Values: formation energy and mean nearest-neighbour distance of 15 crystals that contain arsenic, obtained from LDA calculations run in VASP 6.6.1.

\begin{tabular}{lrr}
\hline
crystal & formation energy (eV/atom) & mean nearest-neighbour distance (Å) \\
\hline
In5As4P (I-4) & -0.207 & 2.573 \\
ScIrAs (P-62m) & -1.039 & 2.567 \\
ZnSiSbAs (I2\_12\_12\_1) & -0.026 & 2.447 \\
AlSbAsP (R3m) & -0.040 & 2.462 \\
Ga6As5P (P3m1) & -0.328 & 2.404 \\
FeSiAs (half-Heusler) & -0.238 & 2.364 \\
Li5MoAs2N (P4/mmm) & -0.603 & 2.182 \\
NaLi2As (Heusler) & -0.652 & 2.716 \\
Al6As5P (P3m1) & -0.485 & 2.420 \\
GaIn2Sb2As (P3m1) & -0.069 & 2.657 \\
TaSiAs (P4/nmm) & -0.591 & 2.584 \\
KGaCuAs2 (P-4m2) & -0.205 & 2.608 \\
Ga4AsP3 (Pmm2) & -0.385 & 2.346 \\
In4As3N (Amm2) & -0.050 & 2.383 \\
Al3As2P (Imm2) & -0.509 & 2.388 \\
\hline
\end{tabular}

These data show no clear trend of formation energy with mean nearest-neighbour distance. For the 3 crystals that contain antimony, the formation energy averages -0.045 eV/atom. For the others it averages -0.441 eV/atom. Similar in mean nearest-neighbour distance, at 2.383 Å and 2.388 Å, In4As3N and Al3As2P differ clearly in formation energy, at -0.050 eV/atom and -0.509 eV/atom. The formation energy is highest for ZnSiSbAs, at -0.026 eV/atom, and lowest for ScIrAs, at -1.039 eV/atom.